Here are calculated defect formation energy and gap between filled and empty levels for 8 point defects in crystals that contain hafnium. The calculations were done with PBE in CP2K.

```json
[
  {"crystal": "Zr2HfTiO8", "crystal structure": "P-42m", "defect": "O interstitial, cell of 25 atoms", "defect formation energy (eV)": 2.03, "gap between filled and empty levels (eV)": 3.09},
  {"crystal": "Ca2ZrHfS6", "crystal structure": "R3", "defect": "Ca interstitial, cell of 31 atoms", "defect formation energy (eV)": -1.68, "gap between filled and empty levels (eV)": 0.12},
  {"crystal": "ZrHf2TiO8", "crystal structure": "Pm", "defect": "Hf interstitial, cell of 25 atoms", "defect formation energy (eV)": 2.40, "gap between filled and empty levels (eV)": 0.02},
  {"crystal": "HfSn2Se2S4", "crystal structure": "–", "defect": "Se vacancy (next to 3 Sn), sheet, cell of 26 atoms", "defect formation energy (eV)": 0.68, "gap between filled and empty levels (eV)": 0.50},
  {"crystal": "HfSnO4", "crystal structure": "Cmmm", "defect": "Hf-on-Sn antisite, +1.6% biaxial strain in the (100) plane, cell of 24 atoms", "defect formation energy (eV)": -6.28, "gap between filled and empty levels (eV)": 2.11},
  {"crystal": "HfTiPb2O6", "crystal structure": "P4mm", "defect": "Hf interstitial, cell of 31 atoms", "defect formation energy (eV)": 2.84, "gap between filled and empty levels (eV)": 0.27},
  {"crystal": "Hf3TeS5", "crystal structure": "–", "defect": "S vacancy (site 4 of 5), sheet, cell of 26 atoms", "defect formation energy (eV)": 3.89, "gap between filled and empty levels (eV)": 0.00},
  {"crystal": "HfS2", "crystal structure": "–", "defect": "S vacancy, sheet, cell of 35 atoms", "defect formation energy (eV)": 3.70, "gap between filled and empty levels (eV)": 0.00}
]
```

Of the entries, 4 contain sulfur. Their mean gap between filled and empty levels is 0.15 eV, while the other crystals come to 1.37 eV. I see a general tendency for a larger gap between filled and empty levels to go with a lower defect formation energy. One exception is the O interstitial in Zr2HfTiO8: its gap between filled and empty levels is larger than that of the Ca interstitial in Ca2ZrHfS6 (3.09 eV against 0.12 eV), yet its defect formation energy is higher (2.03 eV against -1.68 eV). For the defects, I used the neutral state and the pure elements as the source and sink of atoms.